**Data: volume per atom, formation energy, minimum direct gap and effective electron mass of crystals of space group Amm2 that contain nitrogen**

The following 7 crystals of space group Amm2 that contain nitrogen are listed with their volume per atom, formation energy, minimum direct gap and effective electron mass, as calculated in VASP with PBEsol.

```
crystal     volume per atom (Å³)  formation energy (eV/atom)  minimum direct gap (eV)  electron mass (mₑ)
Sc2AlIn3N6                  11.5                       -0.73                    1.600                0.19
Li4PC2N3                    14.4                       -0.48                    2.104                0.71
Ag5S4NCl2                   19.0                        0.02                    0.824                0.26
YSc2Al3N6                   10.6                       -1.46                    0.915                0.37
YGa3N4                      12.9                       -0.70                    1.431                0.15
GePN3                       11.8                       -0.28                    1.059                0.44
Sc3Al2InN6                  12.3                       -1.35                    1.408                0.33
```

Volume per atom ranges from 10.6 Å³ for YSc2Al3N6 to 19.0 Å³ for Ag5S4NCl2. As a tendency, formation energy is higher in crystals whose volume per atom is larger.

Against the tendency: volume per atom 12.9 Å³ for YGa3N4 and 11.8 Å³ for GePN3, formation energy -0.70 eV/atom and -0.28 eV/atom. The formation energy of YGa3N4 is thus lower despite its larger volume per atom. The mean volume per atom is 11.5 Å³ among the 3 crystals that contain scandium and 14.5 Å³ among the others.